Crystals of space group P4/mmm: formation energy, minimum direct gap and density

Here we collect calculated values of the formation energy, minimum direct gap and density for 14 crystals of space group P4/mmm. Every value comes from r2SCAN calculations run in VASP 6.6.1.

| crystal | formation energy (eV/atom) | minimum direct gap (eV) | density (g/cm³) |
|---|---|---|---|
| Ba3Zr2HfO9 | -3.69 | 4.0 | 6.889 |
| BaSrHfTiO6 | -3.59 | 2.5 | 6.834 |
| Sr3HfTi2O9 | -3.56 | 2.6 | 5.961 |
| KLaZr2O6 | -3.54 | 3.8 | 5.369 |
| Sr3ZrTi2O9 | -3.51 | 2.5 | 5.133 |
| Sr2NbAlO6 | -3.29 | 1.4 | 5.392 |
| BaTi2SnO6 | -2.91 | 1.8 | 6.000 |
| Sr2TaInO6 | -2.91 | 2.8 | 6.821 |
| BaTaNO2 | -2.62 | 0.7 | 8.742 |
| K2PtF4 | -2.32 | 2.1 | 4.556 |
| ScAlBi2O6 | -2.21 | 1.5 | 8.142 |
| Ba2Sn3PbO9 | -2.19 | 2.4 | 7.788 |
| ScPb2SbO6 | -2.06 | 2.8 | 8.376 |
| MgZnS2 | -1.17 | 1.4 | 3.786 |

Across the table, the formation energy does not follow the density in any clear way. For the density, the extremes are BaTaNO2 (8.742 g/cm³) and MgZnS2 (3.786 g/cm³), the former being the highest and the latter the lowest. Of the crystals in the table, 5 contain barium. Their density averages 7.251 g/cm³, against 5.948 g/cm³ for the others.